With WC in ABINIT 10.8.3, the band gaps were calculated for 10 crystals that contain arsenic. The table collects the results. All structures were first relaxed with PBE, and these relaxed structures were used here. Mean atomic masses are derived from the formulas and do not come from the calculations.

\begin{tabular}{lrrr}
\hline
crystal & structure & band gap (eV) & mean atomic mass (u) \\
\hline
AlGa3As2N2 & P3m1 & 0.000 & 51.8 \\
Ga3InAs4 & Amm2 & 0.000 & 78.0 \\
Al3Ga3Sb2As4 & Pm & 0.000 & 69.4 \\
Nb2AsP & Cm & 0.000 & 72.9 \\
Ga3InSbAs3 & Amm2 & 0.000 & 83.8 \\
AlBAs2 & P3m1 & 0.253 & 46.9 \\
GaAlAs2 & P3m1 & 0.491 & 61.6 \\
ScAlAs2 & P3m1 & 1.469 & 55.4 \\
YAsO4 & I4\_1/amd & 3.584 & 38.0 \\
Y2AsPO8 & I-4m2 & 3.974 & 34.3 \\
\hline
\end{tabular}

Of the entries, 5 contain gallium. Their mean band gap is 0.098 eV, while the remaining crystals average 1.856 eV. On the whole, mean atomic mass and band gap move in opposite directions: where the mean atomic mass is higher, the band gap tends to be smaller. Not every pair follows this. GaAlAs2 has a higher mean atomic mass than AlGa3As2N2, 61.6 u against 51.8 u, yet its band gap is larger: 0.491 eV against 0.000 eV.

With WC, calculated band gaps usually come out smaller than measured values.